Calculations with PBEsol in VASP provided the effective electron mass and band gap of 13 crystals of space group I4/mmm, which are listed in the table below.

```
crystal,electron mass (mₑ),band gap (eV)
K2CaF4,0.573,5.957
KAgO,0.545,1.536
Ba8P4H2O,0.216,0.553
SrS2,0.475,1.435
Ca5S4O,0.433,2.019
Mg3Zr2O7,0.333,0.770
Mg4CdO5,0.322,1.379
BaAg2S2,0.177,0.885
Li3IBr2,0.340,4.316
SrCa2F6,0.561,6.952
Ba3Lu2S6,0.881,1.381
Y3InN4,0.273,0.809
Ba3Pb2O7,0.317,0.360
```

Of all entries, Ba3Lu2S6 shows the largest effective electron mass and BaAg2S2 the smallest, with values of 0.881 mₑ and 0.177 mₑ. Crystals with a larger band gap tend to have a larger effective electron mass as well. One counterexample is Li3IBr2, whose band gap of 4.316 eV is larger than that of Ba3Lu2S6 (1.381 eV). Its effective electron mass of 0.340 mₑ is nevertheless smaller than the 0.881 mₑ found for Ba3Lu2S6. With a band gap of 1.379 eV for Mg4CdO5 and 1.381 eV for Ba3Lu2S6, the two crystals are almost equal in this respect. Their effective electron mass, however, is 0.322 mₑ and 0.881 mₑ.